### Table of volume per atom and density for crystals that contain tellurium

Values of volume per atom and density for 8 crystals that contain tellurium follow. They were calculated with PBEsol+D3(BJ) in GPAW. The mean atomic mass requires no calculation, only the formula.

```
crystal,volume per atom (Å³),mean atomic mass (u),density (g/cm³)
PdTe (NiAs type),20.22,117.01,9.61
PdTe2 (CdI2 type),22.66,120.54,8.83
SnTe (rock salt),29.55,123.16,6.92
PtTeSe (P3m1),20.74,133.88,10.72
BiTeBr (P3m1),31.69,138.83,7.28
HgTe (Cmcm),25.63,164.09,10.63
PbTe (rock salt),31.78,167.40,8.75
PbTe (CsCl type),28.01,167.40,9.92
```

The volume per atom is largest for PbTe (rock salt) (31.78 Å³) and smallest for PdTe (20.22 Å³). A higher mean atomic mass tends to go with a larger volume per atom, with some exceptions. Compared with SnTe, HgTe has the higher mean atomic mass (164.09 u against 123.16 u), yet its volume per atom of 25.63 Å³ is smaller than the 29.55 Å³ of SnTe. PbTe (CsCl type) and BiTeBr also depart from the tendency: the mean atomic mass of PbTe (CsCl type) is higher (167.40 u against 138.83 u), but its volume per atom is smaller (28.01 Å³ against 31.69 Å³).